We calculated the band gap, effective electron mass and effective hole mass of 14 crystals that contain gallium with WC, using GPAW, and the results are collected in the following table. All structures used here were relaxed beforehand with PBE. Unlike the other columns, the mean atomic mass is determined by the formula alone and is not a result of the calculations.

| crystal | structure | band gap (eV) | electron mass (mₑ) | mean atomic mass (u) | hole mass (mₑ) |
|---|---|---|---|---|---|
| AlGaAg2Te4 | I-4 | 0.48 | 0.059 | 102.9 | 0.137 |
| AlGaBSb3 | C222_1 | 0.46 | 0.065 | 78.8 | 0.108 |
| Ga3In2P5 | Imm2 | 0.81 | 0.066 | 59.4 | 0.162 |
| AlGa2In3AsP5 | P1 | 0.62 | 0.067 | 61.7 | 0.145 |
| AlGaIn6P8 | P1 | 0.65 | 0.068 | 64.6 | 0.162 |
| AlGaSbP | I2_12_12_1 | 0.35 | 0.078 | 62.4 | 0.135 |
| Ga3InP4 | Cm | 0.85 | 0.102 | 56.0 | 0.202 |
| AlGaInP3 | P3m1 | 0.92 | 0.106 | 50.7 | 0.216 |
| Al2GaInS6 | R3 | 1.34 | 0.135 | 43.1 | 0.647 |
| GaN | wurtzite | 1.69 | 0.150 | 41.9 | 0.363 |
| AlGa2InP4 | Cm | 1.15 | 0.216 | 50.6 | 0.256 |
| GaBP2 | I2_12_12_1 | 0.86 | 0.280 | 35.6 | 0.327 |
| Na2LiGa3Se3S3 | P31c | 0.90 | 0.423 | 49.6 | 0.455 |
| Ga6BiPO14 | R3m | 0.88 | 0.504 | 40.1 | 4.136 |

Among the crystals considered, Ga6BiPO14 has the largest effective hole mass (4.136 mₑ) and AlGaBSb3 the smallest (0.108 mₑ). In general, a higher mean atomic mass is accompanied by a smaller effective hole mass. An exception is Al2GaInS6: its mean atomic mass (43.1 u) is higher than that of GaBP2 (35.6 u), yet its effective hole mass (0.647 mₑ) is larger than that of GaBP2 (0.327 mₑ).